This entry gives band gaps for 13 crystals of space group Cm. The values come from HSEsol calculations in the unnamed plane-wave code. Before these calculations, all structures had been relaxed with r2SCAN. Mean atomic mass does not depend on the calculations. The formula fixes it.

| crystal | band gap (eV) | mean atomic mass (u) |
|---|---|---|
| In6SbAsP4 | 0.646 | 84.12 |
| Y2HfSiO7 | 6.167 | 45.13 |
| In5AsP2N2 | 0.000 | 73.90 |
| Sn4TeSe2S5 | 0.617 | 76.72 |
| In5Sb2AsP2 | 0.326 | 95.45 |
| SiGe | 0.964 | 50.36 |
| Y2ScGaN4 | 1.747 | 43.56 |
| Y2ScAlN4 | 1.543 | 38.22 |
| Si7GeSn2 | 0.766 | 50.66 |
| AlGaIn4As6 | 0.703 | 83.79 |
| Ge4TeSe2S5 | 0.000 | 61.36 |
| Si2Ge2Sn | 0.746 | 64.03 |
| GaB5Sb6 | 0.705 | 71.19 |

Mean atomic mass and band gap tend to move in opposite directions. Where the mean atomic mass is higher, the band gap is mostly smaller. AlGaIn4As6 goes against this: its mean atomic mass is higher than that of Ge4TeSe2S5 (83.79 u against 61.36 u), yet its band gap is larger (0.703 eV against 0.000 eV). Crystals that contain yttrium number 3. On average their band gap is 3.152 eV. For the remaining crystals it is 0.547 eV.